# A computational survey of band gaps in crystals of space group P4/mmm that contain oxygen

We report the band gaps of 16 crystals of space group P4/mmm that contain oxygen, calculated at the WC level with FLEUR. All structures had been optimised with PBE before the present calculations. Values of the mean atomic mass are derived from the formula rather than from the calculations.

| crystal | mean atomic mass (u) | band gap (eV) |
|---|---|---|
| YCd4BiO4 | 81.2 | 0.0 |
| BaSrO2 | 64.2 | 2.2 |
| SrSn2PbO6 | 62.8 | 0.9 |
| Sr2TaSnO6 | 57.1 | 0.0 |
| BaCaO2 | 52.4 | 2.1 |
| LaTiSO2 | 50.2 | 0.0 |
| Sr2HfTiO6 | 49.8 | 2.4 |
| SrTi2PbO6 | 48.7 | 1.8 |
| CaTi2PbO6 | 43.9 | 1.9 |
| BaSrTi2O6 | 41.7 | 1.7 |
| LiZr2SbO6 | 40.7 | 1.4 |
| SrTi2SnO6 | 39.8 | 1.6 |
| MgZnO2 | 30.4 | 1.4 |
| LiScCu2O4 | 30.4 | 0.0 |
| LiScFe2O4 | 28.4 | 0.0 |
| LiNiO2 | 24.4 | 0.0 |

The data provide no clear evidence of a correlation between the mean atomic mass and the band gap. For LaTiSO2 and Sr2HfTiO6, the mean atomic mass differs only slightly (50.2 u versus 49.8 u), while the band gap differs clearly (0.0 eV versus 2.4 eV). As is typical of WC, the calculated band gaps are expected to lie below experimental values.